The following table contains calculated values of the density, mean nearest-neighbour distance and maximum zone-centre phonon frequency without LO shift for 10 crystals that contain tin. The calculations were carried out in VASP 6.6.1 with r2SCAN+rVV10.

| crystal | structure | density (g/cm³) | mean nearest-neighbour distance (Å) | max. phonon at Γ, no LO shift (cm⁻¹) |
|---|---|---|---|---|
| Hg2Sn | antifluorite | 10.4 | 3.00 | 84.10 |
| SnTe | Pnma | 6.3 | 2.95 | 149.08 |
| SnSe | Pnma | 6.0 | 2.76 | 193.36 |
| Sn3TeSe5 | R3 | 5.9 | 2.74 | 240.47 |
| HfSnSe2S2 | P2/m | 5.9 | 2.60 | 312.59 |
| WSnS4 | P-6m2 | 5.9 | 2.50 | 411.39 |
| CdSn3O4 | P4mm | 6.4 | 2.20 | 545.97 |
| GeSnO2 | P4/nmm | 6.0 | 2.14 | 556.44 |
| PtSiSnC | R3m | 9.7 | 2.09 | 768.25 |
| ZrSnO4 | Cmmm | 6.1 | 2.07 | 779.40 |

The largest mean nearest-neighbour distance in the table is found for Hg2Sn (3.00 Å), the smallest for ZrSnO4 (2.07 Å). When the crystals are sorted by mean nearest-neighbour distance, their order is exactly the reverse of that obtained by sorting by maximum zone-centre phonon frequency without LO shift.